**Results for films that contain tin: mean nearest-neighbour distance, ionisation energy and band gap**

The table lists the mean nearest-neighbour distance, ionisation energy and band gap of 18 films that contain tin, calculated with LDA in SIESTA 5.4.2.

| crystal | crystal structure | film | mean nearest-neighbour distance (Å) | ionisation energy (eV) | band gap (eV) |
|---|---|---|---|---|---|
| SnSiO4(010) | Cmmm | 6.4 Å | 1.8434 | 7.83 | 1.5 |
| GeSnO4(010) | Cmmm | 10.0 Å | 1.9354 | 7.35 | 0.7 |
| SnO2(110) | – | 7 Å, Sn at the surface | 2.0164 | 6.90 | 1.4 |
| Hf2Sn3O10(110) | – | 7 Å, Hf at the surface | 1.9787 | 6.19 | 1.6 |
| Zr2SnO6(010) | – | 8 Å, Sn at the surface | 2.0194 | 6.02 | 1.6 |
| Cd2SnO4(010) | Pbam | 5.0 Å | 2.0886 | 5.95 | 0.9 |
| Ca2SnO4(100) | Pbam | 8.6 Å | 2.1225 | 5.77 | 1.7 |
| ZnSnN2(11-20) | R3m | 6.8 Å | 1.9645 | 5.38 | 0.2 |
| SnS(010) | Pnma | 4.0 Å | 2.5829 | 5.29 | 1.2 |
| ZnSnSb2(11-20) | R3m | 4.4 Å | 2.6600 | 4.89 | 0.5 |
| GeSnTeSe(11-20) | R3m | 6.3 Å | 2.6574 | 4.71 | 0.4 |
| GeSnSe2(110) | Cmc2_1 | 8.3 Å | 2.6276 | 4.71 | 0.8 |
| GeSn2C(11-20) | P3m1 | 3.9 Å | 2.1995 | 4.56 | 0.2 |
| SnPbTeSe(100) | P4/nmm | 8.8 Å | 2.9074 | 4.55 | 0.5 |
| Ge2SnTe3(11-20) | – | 13 Å, Sn at the surface | 2.8662 | 4.38 | 0.2 |
| Zr2AuIrSn2(11-20) | R3m | 4.5 Å | 2.6158 | 4.16 | 0.2 |
| NaSnP(11-20) | P6_3mc | 5.8 Å | 2.6134 | 4.13 | 0.9 |
| MgSnCS(11-20) | R3m | 5.7 Å | 2.0817 | 3.66 | 0.2 |

- Of all entries, SnSiO4(010) reaches the highest ionisation energy (7.83 eV) and MgSnCS(11-20) the lowest (3.66 eV).
- In most pairs, the crystal with the larger mean nearest-neighbour distance has the lower ionisation energy.
- Compare ZnSnSb2(11-20) with MgSnCS(11-20): the mean nearest-neighbour distance is 2.6600 Å against 2.0817 Å, while the ionisation energy is 4.89 eV against 3.66 eV, so ZnSnSb2(11-20) has the higher ionisation energy despite the larger mean nearest-neighbour distance.
- For GeSnO4(010), the mean nearest-neighbour distance is 1.9354 Å and the ionisation energy 7.35 eV. For ZnSnN2(11-20), these are 1.9645 Å and 5.38 eV, close in the first but not in the second.
- For the rest of the table the mean ionisation energy is 4.58 eV, compared with 6.57 eV for the 7 crystals that contain oxygen.